The table below lists the calculated change in volume per atom and distance to the site's neighbours of 12 point defects in crystals that contain germanium, obtained with r2SCAN in VASP.

```
crystal,crystal structure,defect,change in volume (%),mean distance to neighbours (Å)
Si3Ge2,C2/m,8.33% Co,-1.6,2.2627
Ni7PdSi4Ge4,Pm,25% Pb,5.2,2.6861
V3Ge,Pm-3n,4.17% Mo,0.5,2.7743
Si5GeC4,I-4m2,25% P,26.5,2.2088
MnAlGe,P4/nmm,12.5% Si,-0.8,2.5830
Si6GeSn4C,Pm,8.33% Al,0.9,2.4517
TiPtGe,half-Heusler,"Lu-doped, cell of 24 atoms",2.4,2.6984
Si4Ge5Sn3,P3m1,16.7% Al,-1.8,2.5026
SiGeSn2,P-4m2,12.5% Sb,2.3,2.8520
Si8Ge7C,Amm2,7.14% Sb,1.4,2.5498
Cu2HgGeS4,I-42m,"In-doped, cell of 32 atoms",0.9,2.5412
SiGe4Sn,P3m1,"Sb-doped, cell of 24 atoms",0.9,2.6477
```

Reading down the column, SiGeSn2 with 12.5% Sb has the largest distance to the site's neighbours, 2.8520 Å, and Si5GeC4 with 25% P the smallest, 2.2088 Å. For this set, knowing change in volume per atom tells us little about distance to the site's neighbours. The 3 crystals that contain carbon have a mean distance to the site's neighbours of 2.4034 Å. The others average 2.6164 Å.